**Calculated density, formation energy and lattice parameter a of crystals of space group R3m that contain selenium**

Listed below are the density, formation energy and lattice parameter a of 6 crystals of space group R3m that contain selenium, as obtained from calculations at the r2SCAN+D3(BJ)-ATM level with the unnamed code.

```
crystal,density (g/cm³),formation energy (eV/atom),a (Å)
Hg5Te4Se,7.8,-0.18,4.576
GaAsTeSe2,5.9,-0.28,3.822
GaSbTeSe2,6.1,-0.31,3.938
GaBiTeSe2,6.9,-0.35,3.976
AlGaTeSe2,5.4,-0.53,3.757
Cd5Te4Se,5.7,-0.57,4.558
```

In the majority of cases, the crystals of larger lattice parameter a are also those of higher density. Cd5Te4Se and GaSbTeSe2 go against this tendency. Cd5Te4Se has the larger lattice parameter a of the two (4.558 Å against 3.938 Å). Yet its density is lower: 5.7 g/cm³ against 6.1 g/cm³. Hg5Te4Se shows the largest lattice parameter a in the set, 4.576 Å, while the smallest lattice parameter a, 3.757 Å, is found for AlGaTeSe2.